## Computed volume per atom and density of selected crystals that contain bismuth

Listed are 10 crystals that contain bismuth together with their volume per atom and density. The values were calculated in MACE 0.3.16 with MACE-MPA-0. No calculation enters the mean atomic mass, which is determined by the formula of each crystal.

```json
[
  {"crystal": "K3Bi", "structure": "Fm-3m", "volume per atom (Å³)": 40.12, "mean atomic mass (u)": 82, "density (g/cm³)": 3.4},
  {"crystal": "BaBiO3", "structure": "P2_1/c", "volume per atom (Å³)": 17.19, "mean atomic mass (u)": 79, "density (g/cm³)": 7.6},
  {"crystal": "Sr2NbBiS6", "structure": "P4/mmm", "volume per atom (Å³)": 26.56, "mean atomic mass (u)": 67, "density (g/cm³)": 4.2},
  {"crystal": "LiBiF6", "structure": "R-3", "volume per atom (Å³)": 15.40, "mean atomic mass (u)": 41, "density (g/cm³)": 4.4},
  {"crystal": "KSrNbBiO6", "structure": "F-43m", "volume per atom (Å³)": 15.18, "mean atomic mass (u)": 52, "density (g/cm³)": 5.7},
  {"crystal": "ZnBi", "structure": "Pbca", "volume per atom (Å³)": 27.86, "mean atomic mass (u)": 137, "density (g/cm³)": 8.2},
  {"crystal": "NiSnBi2O6", "structure": "Cm", "volume per atom (Å³)": 14.17, "mean atomic mass (u)": 69, "density (g/cm³)": 8.1},
  {"crystal": "BaMn2Bi2", "structure": "I4/mmm", "volume per atom (Å³)": 28.03, "mean atomic mass (u)": 133, "density (g/cm³)": 7.9},
  {"crystal": "YGaBi2", "structure": "P3m1", "volume per atom (Å³)": 38.31, "mean atomic mass (u)": 144, "density (g/cm³)": 6.2},
  {"crystal": "Sc2AlBi3", "structure": "P-6m2", "volume per atom (Å³)": 27.89, "mean atomic mass (u)": 124, "density (g/cm³)": 7.4}
]
```

In general, a larger volume per atom goes together with a higher mean atomic mass in this set, although the relation is not strict. An exception is K3Bi compared with ZnBi: its volume per atom is larger, 40.12 Å³ against 27.86 Å³, yet its mean atomic mass, 82 u, is lower than the 137 u of ZnBi. The 3 crystals that contain oxygen have a mean volume per atom of 15.51 Å³, against 29.17 Å³ for the remaining entries. With 40.12 Å³, K3Bi shows the largest volume per atom of the set, while NiSnBi2O6, with 14.17 Å³, shows the smallest.